# Tungsten-doped crystals: substitution energy, change in volume per atom and density of states near the Fermi level

For 9 tungsten-doped crystals, we compute the substitution energy, change in volume per atom and density of states near the Fermi level with PBEsol, using the unnamed code, and collect the results in the table below.

| crystal | crystal structure | defect | substitution energy (eV) | change in volume (%) | DOS within 0.4 eV of the Fermi level (states/eV per atom) |
|---|---|---|---|---|---|
| NbN | NiAs type | W-doped, cell of 36 atoms | 2.05 | -0.279 | 0.189 |
| ZrHfN2 | P-6m2 | W-doped, cell of 36 atoms | 3.31 | -1.090 | 0.267 |
| MoB2 | R-3m | W-doped, cell of 24 atoms | 0.26 | 0.063 | 0.290 |
| CoSi2 | fluorite | W-doped, cell of 24 atoms | 1.14 | 2.038 | 0.357 |
| MoP | WC type | W-doped, cell of 36 atoms | 0.50 | 0.054 | 0.399 |
| Au | fcc | W-doped, cell of 27 atoms | 2.43 | -0.196 | 0.507 |
| Ti3PtSi4 | Pm | W-doped, cell of 32 atoms | 1.58 | -0.303 | 0.608 |
| FeCo | CsCl type | W-doped, cell of 32 atoms | 1.05 | 1.160 | 0.955 |
| ZrHfV4 | F-43m | W-doped, cell of 24 atoms | -0.13 | -1.538 | 1.644 |

W-doped CoSi2 has the largest change in volume per atom in the table (2.038 %), and W-doped ZrHfV4 has the smallest change in volume per atom (-1.538 %). For this set of crystals, knowing the substitution energy tells us little about the change in volume per atom.